### Crystals of three elements: mean nearest-neighbour distances

The table lists mean nearest-neighbour distances for 7 crystals of three elements, calculated at the r2SCAN+D3(BJ)-ATM level with the unnamed code. Unlike the other columns, the mean atomic mass is fixed by the formula alone.

| crystal | structure | mean atomic mass (u) | mean nearest-neighbour distance (Å) |
|---|---|---|---|
| TiSnO4 | I4_1md | 38.4 | 1.9679 |
| YAlO3 | cubic perovskite | 32.8 | 1.9891 |
| B2AsP | P-4m2 | 31.9 | 1.9950 |
| LaRu4P12 | Im-3 | 53.8 | 2.3488 |
| VWS4 | C2/m | 60.5 | 2.3590 |
| ZrHf2Se6 | P-31m | 102.4 | 2.6718 |
| ZrHfSe4 | P2/m | 97.6 | 2.6730 |

- The mean nearest-neighbour distance is largest for ZrHfSe4, at 2.6730 Å, and smallest for TiSnO4, at 1.9679 Å.
- Mean nearest-neighbour distance and mean atomic mass tend to increase together across the table.
- The trend does not hold for B2AsP and TiSnO4: with a larger mean nearest-neighbour distance (1.9950 Å against 1.9679 Å), B2AsP has a lower mean atomic mass (31.9 u against 38.4 u).